Below you will find minimum optical phonon frequency, density of states near the Fermi level and volume per atom of 8 crystals of three elements. The numbers come from PBE+D3(BJ) calculations run in VASP.

```
crystal          min. optical phonon at Γ (cm⁻¹)  DOS within 0.2 eV of the Fermi level (states/eV per atom)  volume per atom (Å³)
Li2AuSb (F-43m)                              101                                                        0.1                 16.92
Li2AuBi (F-43m)                               87                                                        0.1                 18.50
TaSnS4 (P-6m2)                               −26                                                        0.5                 20.30
NiSbTe4 (P2/m)                                67                                                        0.6                 25.90
PtTeS (R3m)                                   97                                                        0.6                 20.51
NbTeSe (P6_3mc)                               20                                                        1.0                 23.49
ScNbSe4 (P-6m2)                               17                                                        1.0                 22.25
NbSeO (P6_3mc)                              −505                                                        1.2                 16.56
```

Sorting by density of states near the Fermi level mostly sorts by minimum optical phonon frequency in reverse: crystals with a higher density of states near the Fermi level generally show a lower minimum optical phonon frequency. NbTeSe and TaSnS4 are a case where it does not hold. NbTeSe has 1.0 states/eV per atom for density of states near the Fermi level and TaSnS4 has 0.5 states/eV per atom, yet the minimum optical phonon frequency of NbTeSe is higher, at 20 cm⁻¹ against −26 cm⁻¹. For minimum optical phonon frequency, the range runs from −505 cm⁻¹ for NbSeO up to 101 cm⁻¹ for Li2AuSb. Taking the 3 crystals that contain niobium as one group, their mean minimum optical phonon frequency is −156 cm⁻¹, while the rest of the table averages 65 cm⁻¹.

A quick note on the table: negative frequencies stand for imaginary ones. An imaginary frequency means the structure is not stable in this form.